**Formation energy, volume per atom and degree of spin polarisation near the Fermi level of crystals that contain vanadium**

We calculated the formation energy, volume per atom and degree of spin polarisation near the Fermi level of 8 crystals that contain vanadium with PBE, running the calculations in VASP 6.6.1. The table gathers the results. One column needs no calculation at all: the mean atomic mass comes straight from the formula.

```
crystal,structure,formation energy (eV/atom),mean atomic mass (u),volume per atom (Å³),degree of spin polarisation (%)
Ba2ZrVO6,P4/mmm,-2.980,51.3,13.7,99.50
NbVO4,I-4m2,-2.504,34.6,12.4,88.84
VCrO3,R3c,-2.063,30.2,9.9,100.00
VGeO4,Cmmm,-1.966,31.3,9.9,94.39
BaVS3,P6_3/mmc,-1.381,56.9,22.3,81.65
SrV2C2,P4mm,-0.146,42.7,16.9,3.83
VAlBi,P3_112,0.220,95.6,18.8,28.53
VGe2Pb,R3m,0.334,100.9,22.0,7.90
```

A crystal with a higher formation energy will, more often than not, have a lower degree of spin polarisation near the Fermi level. The trend breaks for VCrO3 and Ba2ZrVO6: VCrO3 has a higher formation energy (−2.063 eV/atom, against −2.980 eV/atom for Ba2ZrVO6), but the degree of spin polarisation near the Fermi level of VCrO3 is higher, at 100.00 % against 99.50 %. The highest degree of spin polarisation near the Fermi level belongs to VCrO3 (100.00 %), the lowest to SrV2C2 (3.83 %).